### Band gaps across crystals that contain gallium

Calculated band gaps for 18 crystals that contain gallium follow. Method: AK13, program: VASP. These calculations start from structures relaxed with r2SCAN. Mean atomic mass is not a calculated result. It follows from the formula. Calculations of this kind leave open whether each crystal can be made. Some of them exist only on paper.

\begin{tabular}{lrr}
\hline
crystal & mean atomic mass (u) & band gap (eV) \\
\hline
Ga2SbAs2P (Imm2) & 73.67 & 0.2 \\
AlGaIn2Sb4 (R3m) & 101.67 & 0.3 \\
AlGa3InSb5 (R3m) & 95.98 & 0.4 \\
AlGa3Sb4 (P3m1) & 90.40 & 0.7 \\
AlGaIn2As4 (R3m) & 78.25 & 0.9 \\
AlGa3InAs5 (R3m) & 72.56 & 1.0 \\
Ga3B2P5 (R3m) & 38.57 & 1.2 \\
AlGaIn2N4 (R3m) & 47.80 & 1.2 \\
GaInN2 (Cm) & 53.14 & 1.2 \\
GaAgO2 (R-3m) & 52.40 & 1.4 \\
AlGa3InN5 (R3m) & 42.10 & 1.5 \\
Ga3InN4 (Cm) & 47.50 & 1.8 \\
AlGaIn2P4 (R3m) & 56.28 & 1.8 \\
AlGa3InP5 (R3m) & 50.58 & 2.0 \\
AlGa3P4 (P3m1) & 45.01 & 2.4 \\
GaN (wurtzite) & 41.87 & 2.7 \\
SrGa2Ge2O8 (P-3) & 38.49 & 4.8 \\
SrAlGaGe2O8 (P3) & 35.20 & 5.3 \\
\hline
\end{tabular}

SrAlGaGe2O8 has the largest band gap, 5.3 eV. Ga2SbAs2P has the smallest, 0.2 eV. Mean atomic mass and band gap tend to move in opposite directions: where mean atomic mass is higher, band gap is usually smaller. The tendency does not hold for AlGa3InP5 and Ga3B2P5. Despite a higher mean atomic mass (50.58 u against 38.57 u), AlGa3InP5 has a larger band gap, 2.0 eV against 1.2 eV. Likewise, AlGaIn2P4 does not follow the tendency when set against AlGaIn2N4. Its mean atomic mass is higher (56.28 u compared with 47.80 u), and still its band gap is larger (1.8 eV compared with 1.2 eV). Mean band gap: 3.8 eV for the 3 crystals that contain oxygen, 1.3 eV for the rest.